What follows is a table of 14 crystals that contain palladium with their formation energy, maximum atomic spin moment and mean nearest-neighbour distance, each value calculated with AM05 in VASP.

```
crystal      structure  formation energy (eV/atom)  max. spin moment of an atom (μB)  mean nearest-neighbour distance (Å)
Mn2Pd5Pt        P4/mmm                      -0.204                               3.8                                2.720
MnFe2PdPt2      P4/mmm                      -0.146                               3.5                                2.647
MnNi2Pd3Ge3       Amm2                      -0.351                               3.5                                2.464
MnNiPdPt          Pmmm                      -0.200                               3.5                                2.630
MnPdGe           P-62m                      -0.310                               3.3                                2.545
Mn2NiPd3Ge3       Amm2                      -0.311                               3.3                                2.519
MnFeNi5Pd       P4/mmm                      -0.065                               3.2                                2.494
FeNi5PdRe       P4/mmm                       0.032                               3.0                                2.502
FeCo2Pd3          Pmm2                       0.026                               2.9                                2.535
FeCoNi5Pd       P4/mmm                       0.002                               2.9                                2.458
FeCo3Ni3Pd        P4mm                       0.017                               2.7                                2.468
CoNi2Pd          F-43m                       0.170                               1.9                                2.474
Co5Pd            P-6m2                       0.068                               1.7                                2.432
CoPdGe          P4/nmm                      -0.365                               0.4                                2.371
```

The mean nearest-neighbour distance ranges from 2.371 Å for CoPdGe up to 2.720 Å for Mn2Pd5Pt. The maximum atomic spin moment and the mean nearest-neighbour distance broadly go together here, so that a larger maximum atomic spin moment usually comes with a larger mean nearest-neighbour distance. An example that does not follow the pattern is MnNi2Pd3Ge3, whose maximum atomic spin moment of 3.5 μB exceeds the 2.9 μB of FeCo2Pd3, while the mean nearest-neighbour distance of MnNi2Pd3Ge3 (2.464 Å) is smaller than that of FeCo2Pd3 (2.535 Å). Calculations like these leave open whether all of the crystals can be made, and some have so far only been described on paper.